The mean nearest-neighbour distance and formation energy tabulated here were calculated for 9 crystals that contain antimony. The calculations used LDA and were run in VASP 6.6.1.

| crystal | mean nearest-neighbour distance (Å) | formation energy (eV/atom) |
|---|---|---|
| Al3Sb3As5P (P3m1) | 2.512 | −0.041 |
| Ta6SnSb (Pm-3) | 2.678 | −0.118 |
| Ag3Sb (Pmm2) | 2.864 | 0.084 |
| B3SbAs2 (Imm2) | 2.082 | 0.142 |
| GaGeSbSe4 (I-4m2) | 2.667 | −0.199 |
| CsSbP2 (Fd-3m) | 3.006 | 0.541 |
| Bi2SbSe3 (P-3m1) | 2.977 | −0.165 |
| Ga7InSb8 (P3m1) | 2.638 | −0.096 |
| In5Sb4As (R3m) | 2.739 | −0.094 |

There is no evident trend linking the mean nearest-neighbour distance to the formation energy across these entries. The highest formation energy in the table belongs to CsSbP2 (0.541 eV/atom). The lowest formation energy belongs to GaGeSbSe4 (−0.199 eV/atom).